Computed volume per atom and formation energy of crystals that contain scandium

We calculated volume per atom and formation energy for 9 crystals that contain scandium with PET-OMAD-S in UPET, and the results are collected in the table below.

| crystal | volume per atom (Å³) | formation energy (eV/atom) |
|---|---|---|
| Sc2Al3InN6 (Cm) | 10.08 | -1.216 |
| Sc3AlN4 (P2_1/m) | 10.45 | -1.861 |
| YSc3InN5 (R3m) | 12.03 | -1.564 |
| ScGaN2 (P-4m2) | 12.77 | -1.100 |
| ScVSiGe (P2_1) | 15.55 | -0.590 |
| ScGa2B3As6 (P3m1) | 18.22 | -0.036 |
| LaSc3Si4Ge4 (C222) | 19.06 | -0.462 |
| ScGeSbSe4 (I-4m2) | 24.23 | -0.686 |
| Sc2GeTe2Se2 (C2) | 25.53 | -0.992 |

In most cases a higher formation energy goes along with a larger volume per atom. Compare ScGa2B3As6 with Sc2GeTe2Se2: ScGa2B3As6 has the higher formation energy, -0.036 eV/atom against -0.992 eV/atom, and still its volume per atom is smaller, 18.22 Å³ against 25.53 Å³.